Crystals that contain oxygen compared by formation energy, minimum optical phonon frequency and refractive index

Quantum ESPRESSO calculations at the PBE level gave the formation energy, minimum optical phonon frequency and refractive index of 17 crystals that contain oxygen shown in the table. The mean atomic mass is not a result of the calculations. It follows directly from the chemical formula.

| crystal | structure | mean atomic mass (u) | formation energy (eV/atom) | min. optical phonon at Γ (cm⁻¹) | long-wavelength refractive index |
|---|---|---|---|---|---|
| MgSiO3 | R-3 | 20 | -2.678 | 274 | 1.8 |
| TiO2 | rutile | 27 | -3.028 | -100 | 2.8 |
| SiGeO4 | I-4 | 27 | -2.157 | 143 | 1.6 |
| Si3SnO8 | C2/m | 28 | -2.256 | 161 | 1.9 |
| MgZnO2 | R-3m | 30 | -1.981 | 150 | 2.0 |
| ZrTiO4 | Cmmm | 34 | -3.143 | -213 | 2.5 |
| MgZn3O4 | Amm2 | 36 | -1.701 | 60 | 2.0 |
| SrTiO3 | I4/mcm | 37 | -3.151 | -138 | 2.5 |
| ZrO2 | P2_1/c | 41 | -3.439 | 100 | 2.3 |
| Y2O3 | P-3m1 | 45 | -3.522 | 133 | 2.1 |
| Y2O3 | R-3c | 45 | -3.542 | 143 | 2.0 |
| LuAlO3 | R3c | 50 | -3.305 | 116 | 2.0 |
| SnO2 | P6_222 | 50 | -1.236 | -90 | 1.8 |
| Ba2ScNbO6 | Fm-3m | 51 | -3.120 | 99 | 2.3 |
| LaYO3 | P3m1 | 55 | -3.421 | 112 | 2.1 |
| HfSnO4 | P-4m2 | 60 | -2.464 | 38 | 2.3 |
| TiSnPb2O6 | R3m | 68 | -1.823 | -94 | 2.6 |

Crystals with a higher refractive index mostly have a lower minimum optical phonon frequency. This does not hold for Y2O3 (P-3m1) and SnO2: Y2O3 (P-3m1) has the higher refractive index of the two, 2.1 compared with 1.8, while its minimum optical phonon frequency of 133 cm⁻¹ is higher than the -90 cm⁻¹ of SnO2.

In the table of phonon frequencies, a negative value denotes an imaginary frequency. An imaginary frequency indicates that the structure is not stable in this form.